## Calculated band gap, effective hole mass and density of crystals that contain tellurium

This table contains 6 crystals that contain tellurium together with their band gap, effective hole mass and density. None of the values were taken from elsewhere, since I calculated all of them with PBEsol in VASP.

<table>
<tr><th>crystal</th><th>structure</th><th>band gap (eV)</th><th>hole mass (mₑ)</th><th>density (g/cm³)</th></tr>
<tr><td>Zn2CdHgTe4</td><td>Cm</td><td>0.4</td><td>0.09</td><td>6.4</td></tr>
<tr><td>ZnInPTe</td><td>R3m</td><td>0.5</td><td>0.14</td><td>5.3</td></tr>
<tr><td>Mg4HgTe5</td><td>R3m</td><td>0.8</td><td>0.21</td><td>4.6</td></tr>
<tr><td>MgAg2SiTe4</td><td>I-4</td><td>0.8</td><td>0.24</td><td>5.3</td></tr>
<tr><td>Mg2ZnHgTe4</td><td>Cm</td><td>0.9</td><td>0.28</td><td>5.3</td></tr>
<tr><td>Mg5TeSe2S2</td><td>Cm</td><td>1.7</td><td>0.75</td><td>3.9</td></tr>
</table>

I found the largest band gap for Mg5TeSe2S2, at 1.7 eV, while the smallest belongs to Zn2CdHgTe4, at 0.4 eV. There is a rough trend in the table. The crystals with a larger band gap usually also have a larger effective hole mass. I split the table into the 3 crystals that contain zinc and the rest. The first group has a mean band gap of 0.6 eV, the second one of 1.1 eV.